Crystals of space group P-3m1 that contain selenium and their volume per atom and density

This table covers 8 crystals of space group P-3m1 that contain selenium. It gives their volume per atom and density, calculated with LDA. The program was VASP. The mean atomic mass is taken directly from the formula.

| crystal | mean atomic mass (u) | volume per atom (Å³) | density (g/cm³) |
|---|---|---|---|
| Pb3TeSe2 | 151.19 | 29.3 | 8.6 |
| BiSe | 143.98 | 28.2 | 8.5 |
| Bi2SbSe3 | 129.44 | 25.8 | 8.3 |
| Sr2TiNbSe6 | 78.98 | 23.4 | 5.6 |
| Sn3Se2S4 | 71.37 | 22.7 | 5.2 |
| HgPt2Se3 | 137.94 | 20.2 | 11.3 |
| WMoSe4 | 99.28 | 19.6 | 8.4 |
| Li2Ag4Se3 | 75.81 | 18.1 | 7.0 |

The volume per atom ranges from 18.1 Å³ for Li2Ag4Se3 to 29.3 Å³ for Pb3TeSe2. The volume per atom and the mean atomic mass tend to rise together. A larger volume per atom usually comes with a higher mean atomic mass. Not every pair fits. For Sr2TiNbSe6 the volume per atom is 23.4 Å³ and the mean atomic mass is 78.98 u. For HgPt2Se3 they are 20.2 Å³ and 137.94 u. The mean atomic mass of Sr2TiNbSe6 is lower, although its volume per atom is larger.